**A look at hafnium vacancies through their defect formation energy and outward shift of the neighbours**

Using VASP 6.6.1 and the PBEsol method, we computed the defect formation energy and outward shift of the neighbours for 13 hafnium vacancies, and the table gathers them in one place.

```
crystal    crystal structure                                              defect  defect formation energy (eV)  mean outward shift of neighbours (Å)
ZrHf2TiO8              P-42m                        Hf vacancy, cell of 23 atoms                        17.289                                  0.24
Hf3TiO8                I-42m          Hf vacancy (8-fold site), cell of 23 atoms                        17.099                                  0.21
HfTiO4              P2_12_12                        Hf vacancy, cell of 23 atoms                        16.962                                  0.13
ZrHfCN                  P3m1                        Hf vacancy, cell of 35 atoms                         6.767                                  0.12
HfV2             cubic Laves                        Hf vacancy, cell of 23 atoms                         3.625                                  0.10
Zr2Hf2CN3               Imm2  Hf vacancy (next to 2 C and 4 N), cell of 31 atoms                         4.846                                  0.09
HfTi2N3                P-3m1                        Hf vacancy, cell of 23 atoms                         3.064                                  0.06
HfNb3N4                P-6m2                        Hf vacancy, cell of 31 atoms                         2.242                                  0.04
HfBe2                 P6/mmm                        Hf vacancy, cell of 35 atoms                         4.658                                  0.02
HfTa2NbC4             I4/mmm                        Hf vacancy, cell of 31 atoms                         6.115                                  0.00
HfZn2            cubic Laves                        Hf vacancy, cell of 23 atoms                         1.731                                 -0.02
Hf2GaSb3               P-4m2                        Hf vacancy, cell of 23 atoms                         3.195                                 -0.04
HfSi2                   Cmcm                        Hf vacancy, cell of 29 atoms                         3.171                                 -0.13
```

As a rule of thumb, the defect formation energy follows the outward shift of the neighbours here. A crystal whose outward shift of the neighbours is larger mostly has a defect formation energy that is higher. The tendency does not hold everywhere. Compared with the Hf vacancy in HfTa2NbC4, the Hf vacancy in HfV2 has a larger outward shift of the neighbours (0.10 Å against 0.00 Å) but a lower defect formation energy (3.625 eV against 6.115 eV). The tendency does not hold for the Hf vacancy in HfNb3N4 and the Hf vacancy in Hf2GaSb3 either. Here the Hf vacancy in HfNb3N4 is the crystal with the larger outward shift of the neighbours, 0.04 Å as opposed to -0.04 Å, while its defect formation energy (2.242 eV) is lower than that of the Hf vacancy in Hf2GaSb3 (3.195 eV). All defects are treated as neutral, with energies given for atoms exchanged with the pure elements.